### Calculated formation energy, minimum optical phonon frequency and maximum zone-centre phonon frequency without LO shift of crystals that contain antimony

We calculated the formation energy, minimum optical phonon frequency and maximum zone-centre phonon frequency without LO shift for 7 crystals that contain antimony with r2SCAN+D4 in the unnamed plane-wave code. The results are given in the table.

| crystal | structure | formation energy (eV/atom) | min. optical phonon at Γ (cm⁻¹) | max. phonon at Γ, no LO shift (cm⁻¹) |
|---|---|---|---|---|
| GaAlSb2 | Pmn2_1 | -0.22 | 57.57 | 331.3 |
| GaIn2Sb2P | P3m1 | -0.22 | 36.66 | 308.0 |
| Sb2Se3 | R-3m | -0.27 | 49.92 | 210.9 |
| BiSbSe3 | R3m | -0.35 | 44.18 | 198.0 |
| Sb2Te3 | R-3m | -0.13 | 47.12 | 173.0 |
| AgBiSbI | R3m | -0.20 | 36.23 | 157.9 |
| Bi5Sb3 | R3m | 0.00 | 31.24 | 135.4 |

On the whole, the maximum zone-centre phonon frequency without LO shift was higher where the minimum optical phonon frequency was higher. One exception was Sb2Te3. Its minimum optical phonon frequency of 47.12 cm⁻¹ was higher than the 36.66 cm⁻¹ of GaIn2Sb2P, but its maximum zone-centre phonon frequency without LO shift of 173.0 cm⁻¹ was lower than the 308.0 cm⁻¹ of GaIn2Sb2P. For the 3 entries that contain bismuth, the mean maximum zone-centre phonon frequency without LO shift came to 163.8 cm⁻¹, whereas the other entries gave 255.8 cm⁻¹.